The table below lists the calculated mean nearest-neighbour distance, band gap and effective electron mass of 6 crystals of space group Amm2, obtained with PBE+D3(BJ) in GPAW.

```
crystal     mean nearest-neighbour distance (Å)  band gap (eV)  electron mass (mₑ)
MgZn2CdO4                                1.9974           0.76               0.189
MoGeAs2F4                                1.9478           0.83               1.404
MoGeP2F4                                 1.9171           1.09               1.711
Ir2Br5Cl                                 2.4571           1.16               1.300
ZrGePb2O6                                2.0117           2.11               0.427
Bi4BrCl3O4                               2.5780           2.45               0.386
```

Reading down the column, Bi4BrCl3O4 has the largest band gap, 2.45 eV, and MgZn2CdO4 the smallest, 0.76 eV. As a rule, though not without exceptions, a larger mean nearest-neighbour distance goes together with a larger band gap in this table.

Compare MgZn2CdO4 with MoGeP2F4. With 1.9974 Å against 1.9171 Å, MgZn2CdO4 has the larger mean nearest-neighbour distance, and still its band gap is smaller: 0.76 eV against 1.09 eV. The 3 crystals that contain oxygen have a mean band gap of 1.77 eV. The others average 1.03 eV. Similar mean nearest-neighbour distance does not guarantee similar band gap, as MgZn2CdO4 (1.9974 Å, 0.76 eV) and ZrGePb2O6 (2.0117 Å, 2.11 eV) show.